A worked example: Fermi velocity and density of states near the Fermi level in crystals of two elements

We calculated the Fermi velocity and density of states near the Fermi level of 14 crystals of two elements with PBEsol, running the calculations in SIESTA. The table gathers the results. Before these calculations, the crystal structures had been relaxed with a different method, r2SCAN. One column needs no calculation at all: the mean atomic mass comes straight from the formula.

```
crystal     structure  mean Fermi velocity (×10⁵ m/s)  mean atomic mass (u)  DOS within 0.2 eV of the Fermi level (states/eV per atom)
Mg2Pb       CdI2 type                          10.505                  85.3                                                      0.321
Au3Pd          I4/mmm                           9.267                 174.3                                                      0.321
Mg2Ni    antifluorite                           7.741                  35.8                                                      0.391
LaC2           I4/mmm                           7.369                  54.3                                                      0.342
BaZn        CsCl type                           6.850                 101.4                                                      0.648
NbS         NiAs type                           5.316                  62.5                                                      0.670
ZrAu           P4/nmm                           4.766                 144.1                                                      0.535
NbN         NiAs type                           4.441                  53.5                                                      0.212
LaZn        CsCl type                           4.276                 102.1                                                      1.007
AlMo3            Immm                           3.792                  78.7                                                      0.749
PdPt2          I4/mmm                           3.282                 165.5                                                      1.948
MgSc        CsCl type                           3.075                  34.6                                                      1.250
Hf2N        CdI2 type                           3.009                 123.7                                                      0.809
Zr3Cu      Cu3Au type                           2.831                  84.3                                                      1.270
```

A crystal with a higher density of states near the Fermi level will, more often than not, have a lower Fermi velocity. Mg2Ni and NbN run against this tendency. Mg2Ni has the higher density of states near the Fermi level of the two (0.391 states/eV per atom and 0.212 states/eV per atom), while its Fermi velocity is higher (7.741 ×10⁵ m/s and 4.441 ×10⁵ m/s). For Fermi velocity, the table runs from 2.831 ×10⁵ m/s for Zr3Cu up to 10.505 ×10⁵ m/s for Mg2Pb.